The table lists the maximum atomic spin moment and formation energy of 13 crystals that contain zinc. All values were calculated with PBE in VASP.

```
crystal       structure  max. spin moment of an atom (μB)  formation energy (eV/atom)
V3ZnAu2           I-42d                               1.6                        0.15
ZnFe4Co8Ge3        R-3m                               2.9                       -0.16
Ba2ZnCoP3          C2/m                               0.0                       -0.69
BaZnNi             Pnma                               0.0                       -0.09
ZnNi2Sn6         P4/mbm                               0.0                       -0.05
ZnFe12Co10B6      Fm-3m                               2.2                       -0.16
EuZnAlP2         P2_1/m                               6.5                       -0.71
V2ZnO4         I4_1/amd                               1.6                       -2.06
Mn4ZnCdS8         F-43m                               2.0                       -0.55
MnZn3             P-6m2                               2.5                        0.06
EuZn2As2          P-3m1                               6.6                       -0.68
Zn2CrFe          P4/mmm                               3.2                        0.15
Mn3ZnC            Pm-3m                               2.4                       -0.07
```

Knowing the formation energy of a crystal here says little about its maximum atomic spin moment. Ba2ZnCoP3 and EuZn2As2 have nearly the same formation energy, -0.69 eV/atom and -0.68 eV/atom. Their maximum atomic spin moment differs clearly, 0.0 μB against 6.6 μB.